Calculated density, mean nearest-neighbour distance and formation energy of crystals that contain magnesium

This table summarizes density, mean nearest-neighbour distance and formation energy of 18 crystals that contain magnesium, as computed at the PET-OMat-S level with UPET 0.3.1.

| crystal | density (g/cm³) | mean nearest-neighbour distance (Å) | formation energy (eV/atom) |
|---|---|---|---|
| MgZr2TiBi2 (Immm) | 8.087 | 2.993 | -0.14 |
| Ca2MgZnI2N2 (Cmm2) | 3.687 | 2.305 | -0.77 |
| Mg3HgTe3S (Pmm2) | 4.438 | 2.660 | -0.75 |
| MgPt (R-3m) | 11.011 | 2.733 | -0.57 |
| MgIn2Se4 (spinel) | 5.031 | 2.671 | -0.71 |
| SrMg2 (P6_3/mmc) | 2.428 | 3.375 | -0.10 |
| MgSnSe2 (R-3m) | 5.080 | 2.857 | -0.79 |
| Mg2AgSn2 (I4_1/amd) | 5.398 | 2.875 | -0.11 |
| MgMn6InC2 (Fm-3m) | 6.849 | 2.116 | -0.06 |
| MgMnS2 (Cm) | 3.285 | 2.597 | -0.86 |
| Mg3Zn3Cd2Te8 (Cmm2) | 4.760 | 2.752 | -0.62 |
| CaMg (R-3m) | 1.640 | 3.517 | 0.05 |
| MgCdGe2As4 (I-4) | 4.653 | 2.524 | -0.17 |
| CaMgAsCl (Pmm2) | 2.914 | 2.654 | -1.31 |
| MgTiOs2C4 (P4mm) | 8.688 | 1.749 | 0.45 |
| MgSnAs2 (I-42d) | 4.247 | 2.648 | -0.30 |
| MgSiSb2 (Pna2_1) | 3.954 | 2.656 | -0.02 |
| MgHg4Te5 (I-4m2) | 6.667 | 2.866 | -0.30 |

The highest formation energy in the table belongs to MgTiOs2C4 (0.45 eV/atom), the lowest to CaMgAsCl (-1.31 eV/atom). No clear relation between density and formation energy is apparent in this table.